## The mean nearest-neighbour distances of crystals of space group Cm

Using GFN1-xTB in tblite 0.8.0, we calculated the mean nearest-neighbour distances of 16 crystals of space group Cm, and the results are collected in the table below. Unlike the other columns, the mean atomic mass was not calculated but simply read off the chemical formula.

| crystal | mean atomic mass (u) | mean nearest-neighbour distance (Å) |
|---|---|---|
| Al7AsP6 | 32.12 | 2.3946 |
| Si4Ge7Sn | 61.62 | 2.4603 |
| AlGa4InAs5P | 68.86 | 2.4442 |
| In4BP5 | 62.50 | 2.3568 |
| Al5GaP5N | 31.13 | 2.2792 |
| Si5Ge3SnC3 | 42.75 | 2.0745 |
| Al2Ga3As3P2 | 54.98 | 2.4267 |
| Ga4SbAs5 | 77.53 | 2.4932 |
| AlGaInAsP2 | 58.07 | 2.4203 |
| TaWMo2Se8 | 99.04 | 2.5419 |
| Si8Ge2SnC | 41.72 | 2.2774 |
| TaSi3Ge2C2 | 54.31 | 2.0987 |
| Ga3SbAs2P2 | 67.84 | 2.4639 |
| Si6GeSn | 44.98 | 2.4411 |
| Ga4SbAs3 | 78.18 | 2.5113 |
| Al8AsP7 | 31.72 | 2.3976 |

Where the mean atomic mass is higher, the mean nearest-neighbour distance is usually larger as well. One pair that breaks the pattern is In4BP5 and Si6GeSn. Although In4BP5 has a higher mean atomic mass (62.50 u, compared with 44.98 u for Si6GeSn), its mean nearest-neighbour distance is smaller (2.3568 Å, compared with 2.4411 Å). The same thing happens with TaSi3Ge2C2 and Al8AsP7, whose mean atomic masses are 54.31 u and 31.72 u respectively. Despite the higher mean atomic mass, TaSi3Ge2C2 ends up with a mean nearest-neighbour distance of 2.0987 Å, which is smaller than the 2.3976 Å of Al8AsP7. For mean nearest-neighbour distance, TaWMo2Se8 sits at the upper end of the table with 2.5419 Å and Si5Ge3SnC3 at the lower end with 2.0745 Å.